# Computed substitution energy, distance to the site's neighbours and change in volume per atom for a set of point defects in crystals that contain silicon

For 8 point defects in crystals that contain silicon, the substitution energy, distance to the site's neighbours and change in volume per atom were calculated with PET-OMat-S in UPET 0.3.1, and the table gathers the results.

```
crystal     crystal structure                      defect  substitution energy (eV)  mean distance to neighbours (Å)  change in volume (%)
Li2MgSi                 P-43m  As-doped, cell of 32 atoms                    -0.851                             2.99                 0.617
LaCu2Si2               I4/mmm  Ge-doped, cell of 25 atoms                     0.063                             2.51                 0.649
Si5Ge2                    R3m  Al-doped, cell of 42 atoms                     0.461                             2.45                 0.640
Si3Ge7                    R3m   B-doped, cell of 30 atoms                     0.826                             2.14                -2.835
Zr5Si3               P6_3/mcm  Sn-doped, cell of 32 atoms                     0.938                             3.01                 1.518
SiO2                   P3_221  Yb-doped, cell of 27 atoms                     1.180                             2.07                 7.575
CoPdIr2Si8               Cmmm  Cu-doped, cell of 24 atoms                     1.865                             2.45                -0.929
ZnSiP2                  I-42d  Sb-doped, cell of 40 atoms                     3.026                             2.71                 2.257
```

Yb-doped SiO2 has the smallest distance to the site's neighbours in the set, 2.07 Å, while that of Sn-doped Zr5Si3 is the largest, at 3.01 Å. Set against each other, the distances to the site's neighbours and substitution energies of these crystals scatter without a clear pattern. A close match in distance to the site's neighbours does not guarantee one in substitution energy. As-doped Li2MgSi (2.99 Å) and Sn-doped Zr5Si3 (3.01 Å) show this, with substitution energies of -0.851 eV and 0.938 eV.

These are neutral defects. Their energies are calculated for atoms exchanged with the pure elements.